### Computed lattice parameter a and lattice parameter b of selected crystals of space group P2/m that contain nitrogen

The table below lists the lattice parameter a and lattice parameter b of 12 crystals of space group P2/m that contain nitrogen. All values were calculated with PBE in VASP.

```
crystal       a (Å)   b (Å)
VCrW2N4      4.8307  2.8074
HfTiNb2N4    5.3762  3.1156
Hf2TiTaN4    5.4058  3.1511
ZrTiN2       5.4286  3.1383
Sc2GaInN4    5.4438  3.2239
HfTaNb2N4    5.4439  3.1495
Zr5TiV2C4N4  5.5090  3.1825
Sc6AlInN8    5.5279  3.1903
YSc5N6       5.6217  3.2445
Zr2HfN2      5.6426  3.2573
Y3Sc2AlN6    5.7325  3.2910
Y6ScInN8     5.9471  3.4253
```

Looking at the lattice parameter b column, the largest value is 3.4253 Å for Y6ScInN8 and the smallest is 2.8074 Å for VCrW2N4. The lattice parameter b and the lattice parameter a tend to go together in this table: a larger lattice parameter b usually comes with a larger lattice parameter a. The trend does not hold for Sc2GaInN4 and Zr5TiV2C4N4. The lattice parameter b is 3.2239 Å for Sc2GaInN4 and 3.1825 Å for Zr5TiV2C4N4, while the lattice parameter a is 5.4438 Å and 5.5090 Å respectively, so the lattice parameter a of Sc2GaInN4 is smaller. The mean lattice parameter b is 3.3203 Å for the 3 crystals that contain yttrium and 3.1351 Å for all others.

These results do not establish that every crystal listed can be made. Some exist only as computed structures.